The table below lists the minimum direct gap, volume per atom and effective electron mass of 9 crystals that contain tellurium. All values were calculated with PBE in VASP.

\begin{tabular}{lrrrr}
\hline
crystal & structure & minimum direct gap (eV) & volume per atom (Å³) & electron mass (mₑ) \\
\hline
Cs2Te3 & Cmc2\_1 & 0.666 & 47.395 & 0.492 \\
Mg2TeS & P-4m2 & 1.744 & 28.248 & 0.244 \\
Be3Cd4Te6Se & R3m & 0.751 & 29.315 & 0.128 \\
MgZnTeSe & P3m1 & 0.472 & 28.642 & 0.104 \\
Li2Al2TeSe3 & C2 & 2.634 & 25.324 & 0.299 \\
NaAsTeSe & P3m1 & 0.696 & 34.563 & 0.304 \\
Na2Bi2TeS3 & Cm & 1.262 & 26.682 & 0.214 \\
Mg8Te3Se4S & P3m1 & 1.534 & 29.027 & 0.214 \\
Mg8TeSe3S4 & P3m1 & 1.286 & 25.728 & 0.232 \\
\hline
\end{tabular}

No crystal here exceeds Cs2Te3 in volume per atom, which reaches 47.395 Å³, and none falls below Li2Al2TeSe3, which comes to 25.324 Å³. Crystals with a larger minimum direct gap tend to have a smaller volume per atom. Mg2TeS and Mg8TeSe3S4 go against this tendency: Mg2TeS has the larger minimum direct gap (1.744 eV against 1.286 eV), yet its volume per atom is larger, 28.248 Å³ against 25.728 Å³. Likewise, the minimum direct gap of Be3Cd4Te6Se is larger than that of MgZnTeSe, with 0.751 eV against 0.472 eV, while the volume per atom of Be3Cd4Te6Se is larger, at 29.315 Å³ against 28.642 Å³.